**Outward shift of the neighbours and maximum shift of a host atom for a set of point defects in crystals that contain iridium**

Using VASP with r2SCAN, we calculated the outward shift of the neighbours and maximum shift of a host atom of 9 point defects in crystals that contain iridium. Here are the numbers.

| crystal | crystal structure | defect | mean outward shift of neighbours (Å) | max. shift of a host atom (Å) |
|---|---|---|---|---|
| LuIr | CsCl type | Ir vacancy, cell of 31 atoms | -0.029 | 0.029 |
| IrRe3 | I4/mmm | Ir-on-Re antisite (site 1 of 2), cell of 32 atoms | 0.005 | 0.019 |
| Al3Cu3Ir2 | P3m1 | Ir vacancy (next to 6 Al and 5 Cu), cell of 31 atoms | 0.041 | 0.330 |
| IrO2 | rutile | Ir vacancy, cell of 23 atoms | 0.100 | 0.140 |
| VIr3 | I4/mmm | V-on-Ir antisite (site 1 of 2), cell of 32 atoms | -0.010 | 0.078 |
| IrSb3 | Im-3 | Ir vacancy, cell of 31 atoms | -0.063 | 0.085 |
| Nb3Ir | Pm-3n | Ir vacancy, cell of 31 atoms | 0.014 | 0.015 |
| LaIrSi3 | I4mm | Ir-on-Si antisite (5-fold site), cell of 25 atoms | -0.008 | 0.046 |
| Ir | hcp | Ir vacancy, cell of 35 atoms | -0.045 | 0.055 |

The largest maximum shift of a host atom in the table belongs to the Ir vacancy in Al3Cu3Ir2 (0.330 Å), and the smallest to the Ir vacancy in Nb3Ir (0.015 Å). The maximum shift of a host atom does not follow the outward shift of the neighbours in any obvious way here.